Density and lattice parameter a for a set of crystals of space group P4/mmm that contain nitrogen

The table below lists the density and lattice parameter a of 13 crystals of space group P4/mmm that contain nitrogen, all calculated with AM05 in VASP.

| crystal | density (g/cm³) | a (Å) |
|---|---|---|
| ZrInCN | 7.5 | 3.2375 |
| YScAl2N4 | 4.6 | 3.1499 |
| HfNbCN | 11.1 | 3.1488 |
| CrInCN | 7.2 | 3.1387 |
| TiInCN | 6.8 | 3.1235 |
| ZrMoN2 | 8.3 | 3.1183 |
| ZrTiN2 | 6.5 | 3.1164 |
| HfTiCN | 9.8 | 3.1052 |
| ScAl2InN4 | 5.4 | 3.0800 |
| TiNbCN | 6.8 | 3.0781 |
| WMoN2 | 12.9 | 3.0384 |
| TaCrN2 | 11.2 | 3.0250 |
| ScAl2GaN4 | 5.0 | 3.0053 |

For the lattice parameter a, the extremes are ZrInCN (3.2375 Å) and ScAl2GaN4 (3.0053 Å), the former being the largest and the latter the smallest. Sorting the crystals by lattice parameter a does not bring any clear order to the density.

Compare YScAl2N4 and HfNbCN: their lattice parameters a are almost equal, at 3.1499 Å and 3.1488 Å, whereas their densities differ markedly, at 4.6 g/cm³ and 11.1 g/cm³. Averaged over the 3 crystals that contain zirconium, the lattice parameter a is 3.1574 Å. For the remaining crystals it is 3.0893 Å.